Runs in GPAW with PBE+D3(BJ) gave the formation energy and mean nearest-neighbour distance of the 6 crystals that contain sulfur listed in the table. The mean atomic mass was added from the formula and did not come from the calculations.

```
crystal	structure	formation energy (eV/atom)	mean nearest-neighbour distance (Å)	mean atomic mass (u)
TiW2MoS8	P3m1	-1.047	2.4071	64
Ti3VSe3S5	P3m1	-1.093	2.4382	49
TaNb3S8	P3m1	-1.189	2.4644	60
Ge5Se7S3	Cm	-0.219	2.4885	67
HfSn4S10	C2/m	-0.760	2.5664	65
In4Te3S3	Cm	-0.418	2.6153	94
```

Crystals with a higher mean atomic mass mostly had a larger mean nearest-neighbour distance as well. Against this tendency, the mean nearest-neighbour distance of TiW2MoS8 (2.4071 Å) was smaller than that of Ti3VSe3S5 (2.4382 Å), even though TiW2MoS8 had the higher mean atomic mass (64 u against 49 u). In4Te3S3 came out with the largest mean nearest-neighbour distance (2.6153 Å), while TiW2MoS8 had the smallest mean nearest-neighbour distance (2.4071 Å).